### Results for crystals of three elements: band gap and maximum zone-centre phonon frequency without LO shift

We calculated the band gap and maximum zone-centre phonon frequency without LO shift of 12 crystals of three elements with AM05, using Quantum ESPRESSO, and collected the results in this table. No calculation is needed for the mean atomic mass, since the formula fixes it. Band gaps calculated with AM05 are usually smaller than measured ones.

<table>
<tr><th>crystal</th><th>structure</th><th>band gap (eV)</th><th>mean atomic mass (u)</th><th>max. phonon at Γ, no LO shift (cm⁻¹)</th></tr>
<tr><td>GaInSb2</td><td>P-4m2</td><td>0.00</td><td>107.0</td><td>198</td></tr>
<tr><td>Ba2PCl</td><td>R-3m</td><td>1.22</td><td>85.3</td><td>222</td></tr>
<tr><td>CaCdPt2</td><td>Heusler</td><td>0.00</td><td>135.7</td><td>236</td></tr>
<tr><td>Cu2PbS2</td><td>I4/mmm</td><td>0.00</td><td>79.7</td><td>291</td></tr>
<tr><td>BaLiBi</td><td>P-6m2</td><td>0.34</td><td>117.8</td><td>330</td></tr>
<tr><td>CaLiP</td><td>P-62m</td><td>1.29</td><td>26.0</td><td>397</td></tr>
<tr><td>LaScO3</td><td>P3m1</td><td>3.57</td><td>46.4</td><td>577</td></tr>
<tr><td>Sc2SeO2</td><td>I4/mmm</td><td>1.13</td><td>40.2</td><td>597</td></tr>
<tr><td>ScNbO4</td><td>P-4m2</td><td>1.86</td><td>33.6</td><td>653</td></tr>
<tr><td>NbAlO4</td><td>P-4m2</td><td>2.23</td><td>30.6</td><td>727</td></tr>
<tr><td>CaSnO3</td><td>cubic perovskite</td><td>1.56</td><td>41.4</td><td>732</td></tr>
<tr><td>CsNbO3</td><td>P4mm</td><td>1.60</td><td>54.8</td><td>852</td></tr>
</table>

The band gap and the maximum zone-centre phonon frequency without LO shift mostly move together, so a larger band gap usually means a higher maximum zone-centre phonon frequency without LO shift. LaScO3 doesn't follow this tendency: its band gap is larger than that of CaSnO3 (3.57 eV against 1.56 eV), yet its maximum zone-centre phonon frequency without LO shift is lower (577 cm⁻¹ against 732 cm⁻¹).

The highest maximum zone-centre phonon frequency without LO shift in the table belongs to CsNbO3, at 852 cm⁻¹, and the lowest maximum zone-centre phonon frequency without LO shift belongs to GaInSb2, at 198 cm⁻¹. The mean maximum zone-centre phonon frequency without LO shift is 690 cm⁻¹ across the 6 crystals that contain oxygen, compared with 279 cm⁻¹ across the others.